# Table of surface energy, band gap and ionisation energy for films with (001) faces

This file holds surface energy, band gap and ionisation energy for 11 films with (001) faces. The values come from PBEsol calculations run in CP2K.

<table>
<tr><th>crystal</th><th>crystal structure</th><th>film</th><th>surface energy (J/m²)</th><th>band gap (eV)</th><th>ionisation energy (eV)</th></tr>
<tr><td>PdSeS(001)</td><td>P2_1/c</td><td>5.8 Å</td><td>0.4</td><td>0.6</td><td>5.26</td></tr>
<tr><td>ScTaO4(001)</td><td>P2/c</td><td>5.1 Å</td><td>1.3</td><td>2.9</td><td>6.98</td></tr>
<tr><td>Ca3In2As4(001)</td><td>Pnnm</td><td>8.7 Å</td><td>0.8</td><td>0.4</td><td>3.99</td></tr>
<tr><td>GeTe(001)</td><td>P4/nmm</td><td>8.8 Å</td><td>0.3</td><td>0.3</td><td>4.35</td></tr>
<tr><td>LiInO2(001)</td><td>I4_1/amd</td><td>7.0 Å</td><td>0.9</td><td>0.9</td><td>5.35</td></tr>
<tr><td>NbInO4(001)</td><td>P2/c</td><td>7.7 Å</td><td>1.3</td><td>2.6</td><td>6.62</td></tr>
<tr><td>NaF(001)</td><td>rock salt</td><td>7.0 Å</td><td>0.3</td><td>5.7</td><td>6.72</td></tr>
<tr><td>PbTe(001)</td><td>rock salt</td><td>13.1 Å</td><td>0.2</td><td>0.9</td><td>4.28</td></tr>
<tr><td>NaLiV2O6(001)</td><td>C2/c</td><td>5.4 Å</td><td>0.4</td><td>3.2</td><td>7.16</td></tr>
<tr><td>LaTaO4(001)</td><td>P2_1/c</td><td>3.8 Å</td><td>0.8</td><td>4.2</td><td>5.92</td></tr>
<tr><td>TaCuS3(001)</td><td>Pnma</td><td>11.7 Å</td><td>0.3</td><td>0.3</td><td>5.61</td></tr>
</table>

Sorting by ionisation energy roughly sorts by band gap too. Crystals with a higher ionisation energy mostly have a larger band gap. Compare TaCuS3(001) and PbTe(001). TaCuS3(001) has the higher ionisation energy, 5.61 eV against 4.28 eV. But its band gap is smaller, 0.3 eV against 0.9 eV. Compare NbInO4(001) (ionisation energy 6.62 eV, band gap 2.6 eV) with NaF(001) (ionisation energy 6.72 eV, band gap 5.7 eV). The ionisation energy is close, the band gap is clearly different. The ionisation energy is highest for NaLiV2O6(001) and lowest for Ca3In2As4(001). The values are 7.16 eV and 3.99 eV.